Here we summarize rev-vdW-DF2 calculations in CP2K 2026.2 of the band gaps for 8 crystals of two elements. The crystal structures were relaxed beforehand with r2SCAN+D3(BJ). Note that the mean atomic mass comes from the formula alone, not from the calculations.

| crystal | structure | mean atomic mass (u) | band gap (eV) |
|---|---|---|---|
| MoS2 | P6_3/mmc | 53.36 | 0.9 |
| TaSe2 | P6_3/mmc | 112.96 | 0.0 |
| NbS2 | Cmcm | 52.34 | 0.0 |
| RuO4 | P-43n | 33.01 | 2.4 |
| HfS2 | CdI2 type | 80.87 | 1.1 |
| Ta5Te2 | I4/mmm | 165.71 | 0.0 |
| HfTe2 | CdI2 type | 144.56 | 0.0 |
| AsCl3 | P2_12_12_1 | 45.32 | 3.7 |

In general, crystals with a higher mean atomic mass have a smaller band gap, although the relation is only approximate. One exception is HfS2, with a mean atomic mass of 80.87 u and a band gap of 1.1 eV, compared with NbS2, with a mean atomic mass of 52.34 u and a band gap of 0.0 eV. Its mean atomic mass is higher, but its band gap is larger.